We calculated the minimum direct gap and effective electron mass for 11 crystals that contain chlorine with PBE in FLEUR MaX-R8.1, and the results are listed below. The crystal structures themselves come from an earlier relaxation with PBE+D3(BJ), a separate method. The mean atomic mass only depends on which atoms are in the formula, so it is not part of the calculated results.

\begin{tabular}{lrrrr}
\hline
crystal & structure & minimum direct gap (eV) & electron mass (mₑ) & mean atomic mass (u) \\
\hline
YCuCl2F2 & P4mm & 1.829 & 0.43 & 44 \\
MgCl2 & R-3m & 5.588 & 0.38 & 32 \\
Ca2H2BrCl & P4mm & 3.979 & 0.68 & 33 \\
CuSbCl4 & C2/m & 0.625 & 0.71 & 55 \\
CdHgCl4 & C2/m & 2.548 & 0.42 & 76 \\
CdCl2 & R-3m & 3.627 & 0.37 & 61 \\
LiBiCl4 & C2/m & 3.046 & 0.76 & 60 \\
CaCl2 & R-3m & 5.550 & 0.93 & 37 \\
LiInNCl & R3m & 1.090 & 0.17 & 43 \\
ZnCl2 & R-3m & 4.306 & 0.37 & 45 \\
CuBiCl4 & C2/m & 0.685 & 0.70 & 69 \\
\hline
\end{tabular}

The largest effective electron mass belongs to CaCl2 (0.93 mₑ), and the smallest to LiInNCl (0.17 mₑ). In this table, the minimum direct gap and the effective electron mass are not related in any clear way. The minimum direct gap is almost equal for MgCl2 (5.588 eV) and CaCl2 (5.550 eV). Their effective electron mass, however, differs clearly, with 0.38 mₑ for MgCl2 and 0.93 mₑ for CaCl2.